Calculations with PBEsol in VASP gave the minimum direct gap, electron affinity and ionisation energy shown below for 7 sheets that contain tin.

\begin{tabular}{lrrr}
\hline
crystal & minimum direct gap (eV) & electron affinity (eV) & ionisation energy (eV) \\
\hline
ZrHf2SnS8 & 1.18 & 5.6 & 6.460 \\
Hf2PtSnS8 & 1.34 & 5.3 & 6.259 \\
ZrPtSnSe6 & 1.02 & 5.0 & 5.673 \\
Na2SnH6Se6 & 1.96 & 3.5 & 5.390 \\
SnPbSe2 & 1.42 & 3.4 & 4.209 \\
Na2SnH6S6 & 2.71 & 3.0 & 5.652 \\
Na2SnH6O6 & 4.00 & 2.0 & 5.967 \\
\hline
\end{tabular}

The minimum direct gap and the electron affinity tend to move in opposite directions. Where the minimum direct gap is larger, the electron affinity is mostly smaller. One exception is ZrHf2SnS8 against ZrPtSnSe6: ZrHf2SnS8 has the larger minimum direct gap (1.18 eV against 1.02 eV), yet its electron affinity is larger (5.6 eV against 5.0 eV).